# Minimum direct gap and electron affinity in films with (11-20) faces

The table below lists the minimum direct gap and electron affinity of 9 films with (11-20) faces. I calculated all values with LAK in VASP 6.6.1. I used crystal structures that had already been relaxed with PBEsol.

<table>
<tr><th>crystal</th><th>crystal structure</th><th>film</th><th>minimum direct gap (eV)</th><th>electron affinity (eV)</th></tr>
<tr><td>InAgO2(11-20)</td><td>R-3m</td><td>8.2 Å</td><td>0.9</td><td>4.3</td></tr>
<tr><td>Al5Sb3As2(11-20)</td><td>–</td><td>11 Å, As at the surface</td><td>1.8</td><td>3.7</td></tr>
<tr><td>NaBeAs(11-20)</td><td>P6_3/mmc</td><td>5.7 Å</td><td>1.8</td><td>3.1</td></tr>
<tr><td>Pb2SeS(11-20)</td><td>R-3m</td><td>4.2 Å</td><td>2.1</td><td>3.0</td></tr>
<tr><td>Rb3Sr3C3S2O7F3(11-20)</td><td>–</td><td>8 Å, S at the surface</td><td>3.5</td><td>2.1</td></tr>
<tr><td>Be3Si3SbP5(11-20)</td><td>–</td><td>11 Å, Sb at the surface</td><td>1.1</td><td>4.5</td></tr>
<tr><td>Mg2AsCl(11-20)</td><td>R3m</td><td>4.4 Å</td><td>2.3</td><td>3.5</td></tr>
<tr><td>Cs2BrCl(11-20)</td><td>R-3m</td><td>7.5 Å</td><td>4.3</td><td>1.3</td></tr>
<tr><td>LiAg2BrCl2(11-20)</td><td>P3m1</td><td>5.8 Å</td><td>2.7</td><td>4.0</td></tr>
</table>

Crystals with a larger electron affinity mostly turn out to have a smaller minimum direct gap. The rule does not hold for LiAg2BrCl2(11-20) compared with NaBeAs(11-20). Its electron affinity is larger (4.0 eV versus 3.1 eV), but its minimum direct gap is larger (2.7 eV versus 1.8 eV). If I sort the table by electron affinity, Be3Si3SbP5(11-20) comes out on top at 4.5 eV and Cs2BrCl(11-20) at the bottom at 1.3 eV.